### Computed maximum zone-centre phonon frequency without LO shift and lattice parameter a of crystals of the Cu3Au type

We calculated the maximum zone-centre phonon frequency without LO shift and lattice parameter a of 16 crystals of the Cu3Au type with SevenNet-0, using SevenNet 0.13.0, and collected the results in the table below.

| crystal | max. phonon at Γ, no LO shift (cm⁻¹) | a (Å) |
|---|---|---|
| ThSn3 | 75.44 | 4.760 |
| LuIn3 | 88.31 | 4.618 |
| TaIr3 | 107.25 | 3.928 |
| FePt3 | 137.35 | 3.882 |
| TaRh3 | 142.26 | 3.904 |
| InPt3 | 142.79 | 4.053 |
| GaPt3 | 145.03 | 3.946 |
| LuPd3 | 149.84 | 4.088 |
| AlPt3 | 150.05 | 3.924 |
| NiPd3 | 196.51 | 3.861 |
| Fe3Pt | 219.74 | 3.740 |
| Co3W | 222.58 | 3.602 |
| TiCu3 | 236.70 | 3.697 |
| GaNi3 | 246.92 | 3.577 |
| TiNi3 | 254.03 | 3.607 |
| Ni3Si | 279.60 | 3.496 |

Crystals with a higher maximum zone-centre phonon frequency without LO shift tend to have a smaller lattice parameter a, though not in every case. One exception is LuPd3 compared with FePt3: LuPd3 has the higher maximum zone-centre phonon frequency without LO shift of the two (149.84 cm⁻¹ against 137.35 cm⁻¹), yet its lattice parameter a is larger (4.088 Å against 3.882 Å). We see this again when comparing InPt3 with TaIr3. The maximum zone-centre phonon frequency without LO shift is 142.79 cm⁻¹ for InPt3 and 107.25 cm⁻¹ for TaIr3, and the lattice parameter a is 4.053 Å and 3.928 Å respectively, so InPt3 combines the higher maximum zone-centre phonon frequency without LO shift with the larger lattice parameter a of the two.